# Minimum direct gaps: results for crystals with the cubic perovskite structure

For 6 crystals with the cubic perovskite structure, minimum direct gaps were calculated with HSE06 using VASP. The results are listed below. Crystal structures were relaxed beforehand with PBE. The mean atomic mass needs no calculation. It is fixed by the formula.

```
crystal  mean atomic mass (u)  minimum direct gap (eV)
CsPbI3                    144                     1.99
CsPbCl3                    89                     2.91
HfPbO3                     87                     3.52
CsPbF3                     79                     4.00
LaAlO3                     43                     5.02
MgTiO3                     24                     3.64
```

Crystals with a higher mean atomic mass mostly have a smaller minimum direct gap. Compare CsPbF3 and MgTiO3: CsPbF3 has the higher mean atomic mass (79 u, 24 u), yet its minimum direct gap of 4.00 eV is larger than that of MgTiO3, 3.64 eV.